Values of elastic constant C33 and Debye temperature were computed with PET-OMAD-S in UPET for 10 crystals of space group P3m1. They are listed below.

\begin{tabular}{lrr}
\hline
crystal & C33 (GPa) & elastic Debye temperature (K) \\
\hline
Si7Sn5 & 113 & 270.63 \\
Y3Sc2InP6 & 144 & 382.83 \\
Ga3In2AuAs6 & 106 & 204.67 \\
Zn2Hg2TeS3 & 117 & 189.25 \\
Cd3HgTeSe3 & 78 & 159.50 \\
HfTaV2N4 & 559 & 582.28 \\
TaNbC2 & 424 & 534.67 \\
BaGaSiH & 61 & 328.43 \\
VSi3C4 & 456 & 880.79 \\
Zn2CdTeSe2 & 96 & 215.19 \\
\hline
\end{tabular}

The elastic constant C33 ranges from 61 GPa for BaGaSiH to 559 GPa for HfTaV2N4. There is a tendency for the elastic constant C33 to be higher in crystals whose Debye temperature is higher. BaGaSiH has a higher Debye temperature than Zn2Hg2TeS3 (328.43 K against 189.25 K), but its elastic constant C33 is lower (61 GPa against 117 GPa). Averaged over the 3 crystals that contain tellurium, the elastic constant C33 is 97 GPa, compared with 266 GPa for the remaining crystals.